## Calculated formation energy and minimum direct gap of crystals of space group Cm

For 12 crystals of space group Cm, the formation energy and minimum direct gap were calculated with r2SCAN+D3(BJ). The calculations were run in GPAW, and the results are collected in the table. Mean atomic masses are taken from the formulas and are not results of the calculations. Not all of these crystals are necessarily possible to make. Calculations of this kind cannot show this, and some of the crystals exist only on paper.

| crystal | formation energy (eV/atom) | minimum direct gap (eV) | mean atomic mass (u) |
|---|---|---|---|
| Sb4Te2Se3S | -0.2335 | 0.61 | 101.12 |
| In4Bi2Te8Se | -0.3562 | 0.45 | 131.80 |
| GeSn2Se5S | -0.3673 | 0.79 | 81.89 |
| Sn3Se5S | -0.4671 | 1.00 | 87.01 |
| Ga3In3Te2Se4 | -0.5636 | 0.91 | 93.73 |
| In6Te2Se3S | -0.5970 | 0.83 | 101.09 |
| In6Se5S | -0.6838 | 0.89 | 92.99 |
| Ga3In3Se4S2 | -0.6901 | 1.17 | 77.80 |
| Ga6Se5S | -0.7092 | 1.56 | 70.44 |
| WMo2Se6 | -0.7170 | 1.55 | 94.40 |
| Al6Se5S | -0.8530 | 1.69 | 49.07 |
| ZrHfSe2S2 | -1.7350 | 0.94 | 81.96 |

Crystals with a higher formation energy tend to have a smaller minimum direct gap. An exception is found for Sn3Se5S and In6Se5S: the formation energy of Sn3Se5S is higher (-0.4671 eV/atom against -0.6838 eV/atom), yet its minimum direct gap is larger (1.00 eV against 0.89 eV). Of all crystals in the table, In4Bi2Te8Se has the smallest minimum direct gap (0.45 eV) and Al6Se5S the largest (1.69 eV).